Below are the elastic constant C33, c-axis product of resistivity and mean free path, Drude plasma energy and shear modulus of 10 crystals of space group I4/mmm. The calculations used PBEsol as implemented in Quantum ESPRESSO.

```
crystal	C33 (GPa)	c-axis product of resistivity and mean free path (×10⁻¹⁶ Ω m²)	Drude plasma energy (eV)	shear modulus (GPa)
LaNi2P2	181.13	12.5	4.07	85.8
Hf2Cu	179.38	23.3	3.70	60.9
SrRh2P2	96.09	15.0	4.35	42.8
HfNi2Si2	299.64	7.1	5.39	83.7
BaRh2P2	122.53	16.1	4.28	53.0
Al3Ag	165.41	7.3	10.17	25.6
TiAl3	227.79	15.1	4.26	92.6
TaAl3	291.61	38.3	2.00	110.1
MoSi2	526.14	42.0	2.41	191.4
TaAs2	282.50	7.6	8.23	92.0
```

The elastic constant C33 is highest for MoSi2, at 526.14 GPa, and lowest for SrRh2P2, at 96.09 GPa. The elastic constant C33 and the shear modulus tend to rise together: a higher elastic constant C33 usually comes with a higher shear modulus. HfNi2Si2 and TiAl3 go against this tendency. HfNi2Si2 has the higher elastic constant C33 (299.64 GPa against 227.79 GPa), yet its shear modulus is lower: 83.7 GPa against 92.6 GPa. For the 3 entries that contain phosphorus, the mean elastic constant C33 comes to 133.25 GPa. The other entries average 281.78 GPa.